Table of density and volume per atom for crystals of space group P3m1

We calculated the density and volume per atom of 14 crystals of space group P3m1 with PET-OMat-S, using UPET. The table collects the results. Mean atomic mass is given for reference. It is determined by the formula, not computed.

| crystal | density (g/cm³) | volume per atom (Å³) | mean atomic mass (u) |
|---|---|---|---|
| HfTiCrN3 | 8.847 | 10.02 | 53 |
| Ga3AlN4 | 5.288 | 11.47 | 37 |
| Fe2Co2NiPd | 9.249 | 11.81 | 66 |
| FeNi4Pt | 11.175 | 12.03 | 81 |
| TaWN2 | 12.974 | 12.57 | 98 |
| Al3NiIrRu | 9.130 | 13.12 | 72 |
| Ti2Al9Ni2Cu2 | 4.123 | 15.66 | 39 |
| Ta3Nb5P8 | 8.086 | 16.11 | 78 |
| B6Sb5N | 5.728 | 16.61 | 57 |
| Nb2CoCuSn2 | 8.760 | 17.24 | 91 |
| Si3Sn3C2 | 5.254 | 18.35 | 58 |
| BeCdSeS | 4.481 | 21.53 | 58 |
| KLiS2 | 1.851 | 24.71 | 28 |
| SiSn2 | 4.769 | 30.82 | 89 |

Crystals with a larger volume per atom mostly have a lower density. Compare TaWN2 and HfTiCrN3. The volume per atom of TaWN2 is larger, 12.57 Å³ against 10.02 Å³, but its density is higher: 12.974 g/cm³ against 8.847 g/cm³.

The larger volume per atom of TaWN2 would lower its density, but its atoms are heavier, 98 u on average against 53 u for HfTiCrN3. Since density is mean atomic mass over volume per atom, that is enough to make TaWN2 the denser crystal. The density ranges from 1.851 g/cm³ for KLiS2 up to 12.974 g/cm³ for TaWN2.